### The volume per atom, density and bulk modulus of crystals that contain lithium

The following table gives the calculated volume per atom, density and bulk modulus of 8 crystals that contain lithium. The calculations were carried out with WC in GPAW.

| crystal | volume per atom (Å³) | density (g/cm³) | bulk modulus (GPa) |
|---|---|---|---|
| LiZn (CsCl type) | 14.2 | 4.2 | 38.78 |
| LiSc2Co (Heusler) | 16.1 | 4.0 | 81.22 |
| LiHg (CsCl type) | 17.7 | 9.7 | 38.70 |
| LiBr (rock salt) | 20.0 | 3.6 | 29.63 |
| LiMg (CsCl type) | 20.2 | 1.3 | 25.52 |
| LiPb (CsCl type) | 21.9 | 8.1 | 36.09 |
| Li2IBr (P4/mmm) | 23.2 | 3.9 | 25.72 |
| LiI (rock salt) | 26.0 | 4.3 | 23.42 |

The bulk modulus and the volume per atom are broadly related in the opposite sense, a higher bulk modulus usually going with a smaller volume per atom. The tendency does not hold for LiSc2Co and LiZn. Here LiSc2Co has the higher bulk modulus (81.22 GPa, against 38.78 GPa for LiZn), but its volume per atom, 16.1 Å³, is larger than the 14.2 Å³ found for LiZn. The highest bulk modulus in the table is found for LiSc2Co (81.22 GPa), and the lowest bulk modulus for LiI (23.42 GPa).